I ran LDA calculations in GPAW 26.7.0 for 7 crystals with the half-Heusler structure. The table gives their elastic constant C12, elastic constant C44, transverse speed of sound and density.

| crystal | C12 (GPa) | C44 (GPa) | transverse speed of sound (km/s) | density (g/cm³) |
|---|---|---|---|---|
| HfRhAs | 147 | 76.3 | 2.368 | 11.10 |
| TaFeSb | 118 | 85.8 | 2.902 | 12.00 |
| ScPtSb | 100 | 70.1 | 2.490 | 9.83 |
| ScPdSb | 92 | 63.6 | 2.681 | 7.51 |
| LiHgP | 46 | 42.8 | 2.250 | 7.30 |
| LiAlSn | 33 | 42.6 | 2.961 | 4.02 |
| LiAlGe | 33 | 59.7 | 3.983 | 3.42 |

The density of TaFeSb is the highest here, 12.00 g/cm³. The density of LiAlGe is the lowest, 3.42 g/cm³. Crystals with a higher density mostly have a higher elastic constant C12 as well. It is a tendency, not a strict rule. Against this, TaFeSb has a higher density than HfRhAs (12.00 g/cm³ against 11.10 g/cm³). Its elastic constant C12, 118 GPa, is lower than that of HfRhAs, 147 GPa. The mean density is 4.91 g/cm³ for the 3 crystals that contain lithium. It is 10.11 g/cm³ for all others.